For each of 11 crystals that contain niobium, the table gives the density and mean nearest-neighbour distance as calculated with TM in VASP.

```
crystal   structure  density (g/cm³)  mean nearest-neighbour distance (Å)
KNbO3          P4mm            4.589                                 2.10
K2NbRuO6      Fm-3m            4.988                                 2.12
Nb4Al3       P6/mmm            6.483                                 2.62
Ta3NbO10         Cm            6.769                                 1.94
NbVN2          Pmm2            7.330                                 2.13
TaNb2N3         R32           10.471                                 2.22
Ta2NbVN4       Pmm2           11.323                                 2.17
TaNbCo4       F-43m           11.448                                 2.49
TaNbN2         Pmma           11.820                                 2.20
Nb2NiPt        Pmm2           12.079                                 2.72
NbPtMo2      P4/mmm           12.551                                 2.76
```

The highest density in the table belongs to NbPtMo2 (12.551 g/cm³), the lowest to KNbO3 (4.589 g/cm³). Crystals with a larger mean nearest-neighbour distance mostly have a higher density as well.

Nb4Al3 does not follow this: its mean nearest-neighbour distance is larger than that of Ta2NbVN4 (2.62 Å against 2.17 Å), yet its density is lower (6.483 g/cm³ against 11.323 g/cm³). Another exception concerns K2NbRuO6 and Ta3NbO10: K2NbRuO6 has the larger mean nearest-neighbour distance (2.12 Å against 1.94 Å), yet its density of 4.988 g/cm³ is lower than the 6.769 g/cm³ of Ta3NbO10. Crystals that contain oxygen (3 of them) average 5.449 g/cm³ in density, while the others average 10.438 g/cm³.